The basal-plane product of resistivity and mean free path and basal-plane Drude plasma energy of crystals that contain cobalt

For 12 crystals that contain cobalt, the basal-plane product of resistivity and mean free path and basal-plane Drude plasma energy were calculated with PBEsol in Quantum ESPRESSO 7.5. The values are collected in the following table. The mean atomic mass follows from the chemical formula, so it does not depend on the calculations.

| crystal | structure | basal-plane product of resistivity and mean free path (×10⁻¹⁶ Ω m²) | basal-plane Drude plasma energy (eV) | mean atomic mass (u) |
|---|---|---|---|---|
| CoOs | WC type | 5.22 | 7.20 | 125 |
| CoIr | R-3m | 4.04 | 8.25 | 126 |
| CoPtO2 | R-3m | 13.74 | 5.67 | 72 |
| CoIr | WC type | 6.31 | 6.31 | 126 |
| TaAlCoRu | P4mm | 10.14 | 4.28 | 92 |
| Al2CoRh | P4/mmm | 17.94 | 4.23 | 54 |
| CoRuSiGe | P4mm | 9.43 | 5.02 | 65 |
| CoRu | WC type | 5.18 | 7.15 | 80 |
| TiAlCoNi | P4mm | 10.48 | 3.92 | 48 |
| FeCo | WC type | 4.15 | 6.32 | 57 |
| CoPd | P4/mmm | 6.24 | 6.78 | 83 |
| AlCoIrW | P4mm | 13.86 | 4.61 | 115 |

The largest basal-plane product of resistivity and mean free path in the table belongs to Al2CoRh (17.94 ×10⁻¹⁶ Ω m²), the smallest to CoIr (R-3m) (4.04 ×10⁻¹⁶ Ω m²). A crystal with a higher basal-plane Drude plasma energy usually has a smaller basal-plane product of resistivity and mean free path, with some exceptions. One counterexample is CoOs, whose basal-plane Drude plasma energy of 7.20 eV is higher than that of FeCo (6.32 eV). Its basal-plane product of resistivity and mean free path of 5.22 ×10⁻¹⁶ Ω m² is nevertheless larger than the 4.15 ×10⁻¹⁶ Ω m² found for FeCo. The trend also fails for CoPtO2 relative to TaAlCoRu. Although the basal-plane Drude plasma energy of CoPtO2, at 5.67 eV, is higher than the 4.28 eV of TaAlCoRu, the basal-plane product of resistivity and mean free path of CoPtO2 is larger, with 13.74 ×10⁻¹⁶ Ω m² compared with 10.14 ×10⁻¹⁶ Ω m². A mean basal-plane product of resistivity and mean free path of 13.11 ×10⁻¹⁶ Ω m² is found for the 4 crystals that contain aluminium, compared with 6.79 ×10⁻¹⁶ Ω m² for the rest.